### Calculated maximum atomic spin moment and volume per atom of crystals that contain gadolinium

Using the unnamed code at the PBEsol level, we obtain the maximum atomic spin moment and volume per atom for 17 crystals that contain gadolinium. The table below summarizes them. The column of mean atomic masses follows from the formulas and owes nothing to the calculations.

| crystal | max. spin moment of an atom (μB) | volume per atom (Å³) | mean atomic mass (u) |
|---|---|---|---|
| GdY5 (Amm2) | 7.3 | 31.227 | 100 |
| Gd2GaAu2Bi (P-6m2) | 7.0 | 22.805 | 165 |
| Gd2GaAu2P (P-6m2) | 7.0 | 20.504 | 135 |
| GdCu (CsCl type) | 7.0 | 20.418 | 110 |
| GdMgGa (P-62m) | 7.0 | 22.346 | 84 |
| GdSb (rock salt) | 7.0 | 29.389 | 140 |
| GdInPt4 (F-43m) | 6.9 | 17.968 | 175 |
| GdAl8Fe4 (I4/mmm) | 6.9 | 14.245 | 46 |
| GdGaO3 (R3c) | 6.9 | 11.219 | 55 |
| GdY3Al4O12 (Pm) | 6.9 | 10.178 | 36 |
| Gd4BiSbC4 (P4/mmm) | 6.8 | 19.815 | 101 |
| CeGdCuO4 (Cmcm) | 6.8 | 12.653 | 61 |
| GdYN2 (P-6m2) | 6.8 | 17.114 | 69 |
| Gd2O3 (R-3c) | 6.8 | 14.955 | 72 |
| LaGdCuO4 (Cmmm) | 6.8 | 13.238 | 61 |
| La3Gd3Ga2O10 (Fmm2) | 6.8 | 14.559 | 66 |
| GdAl2GaO6 (Cm) | 6.7 | 11.273 | 38 |

On the whole, the volume per atom grows with the mean atomic mass, although the trend admits exceptions. One exception concerns GdInPt4 and GdY5: GdInPt4 has the higher mean atomic mass, 175 u compared with 100 u, but its volume per atom, 17.968 Å³, is smaller than the 31.227 Å³ of GdY5. For the 7 crystals that contain oxygen, the volume per atom averages 12.582 Å³. The remaining crystals average 21.583 Å³. GdY5 and Gd4BiSbC4 have nearly the same mean atomic mass, 100 u and 101 u, yet their volume per atom differs clearly: 31.227 Å³ against 19.815 Å³.